Calculations with HSE06+D3(BJ) in the unnamed plane-wave code yield the electron affinity, ionisation energy and band gap of the 6 films that contain oxygen in the table. All structures used here had previously been relaxed with PBEsol.

```
crystal        crystal structure    film  electron affinity (eV)  ionisation energy (eV)  band gap (eV)
Ag2O(111)                  Pn-3m  13.6 Å                   4.065                    5.44            1.4
BiVO4(100)                P4/nbm  11.2 Å                   4.991                    7.79            2.8
Li2VAlO4(100)               Pmmn  10.1 Å                   1.399                    4.38            3.0
Gd2O3(0001)                P-3m1  11.7 Å                   1.738                    6.92            5.2
SiO2(10-10)               P3_121  10.0 Å                   3.540                    9.16            5.6
ZrTiO4(100)               Pmn2_1   3.9 Å                   2.728                    8.66            5.9
```

At the extremes of band gap stand ZrTiO4(100) with 5.9 eV and Ag2O(111) with 1.4 eV. Where the ionisation energy is higher, the band gap is mostly larger too. A counterexample is Ag2O(111), whose ionisation energy of 5.44 eV is higher than the 4.38 eV of Li2VAlO4(100), while its band gap, 1.4 eV, is smaller than the 3.0 eV found for Li2VAlO4(100).